## Calculated elastic constant C11, elastic constant C33, bulk modulus and elastic constant C13 of crystals that contain barium

Unnamed-code calculations with PBEsol give the elastic constant C11, elastic constant C33, bulk modulus and elastic constant C13 listed here for 13 crystals that contain barium.

| crystal | C11 (GPa) | C33 (GPa) | bulk modulus (GPa) | C13 (GPa) |
|---|---|---|---|---|
| Ba2TaRuO6 (P4/mmm) | 336 | 364.95 | 183.2 | 88 |
| Ba2ScTaO6 (P4/mmm) | 333 | 270.45 | 159.2 | 81 |
| Ba2InSbO6 (P4/mmm) | 269 | 222.02 | 133.9 | 72 |
| Ba3Zr2PbO9 (P-3m1) | 258 | 249.48 | 148.8 | 98 |
| Ba2RuPbO6 (P4/mmm) | 225 | 215.15 | 109.8 | 52 |
| Ba2Ag2AsP (P-6m2) | 121 | 72.43 | 55.7 | 32 |
| Ba2Mn2As2O (P6_3/mmc) | 99 | 82.79 | 54.8 | 30 |
| BaWO4 (I4_1/a) | 98 | 83.37 | 62.9 | 44 |
| BaNbSb2 (I4/mmm) | 94 | 85.61 | 58.9 | 34 |
| BaNbS3 (P6_3/mmc) | 89 | 159.36 | 56.1 | 25 |
| BaMgAl3 (I-4m2) | 82 | 88.02 | 48.5 | 32 |
| BaSrBiCl (P4/mmm) | 48 | 80.71 | 28.8 | 6 |
| Ba2Sb (I4/mmm) | 43 | 69.01 | 25.5 | 16 |

The highest elastic constant C11 belongs to Ba2TaRuO6 (336 GPa), the lowest to Ba2Sb (43 GPa). The elastic constant C11 and the bulk modulus tend to rise together: a higher elastic constant C11 mostly comes with a higher bulk modulus. An exception: Ba2Ag2AsP has a higher elastic constant C11 than BaWO4 (121 GPa against 98 GPa), while its bulk modulus is lower (55.7 GPa against 62.9 GPa). Split by whether they contain oxygen, the crystals give mean elastic constant C11 values of 231 GPa (7 crystals) and 80 GPa (the rest).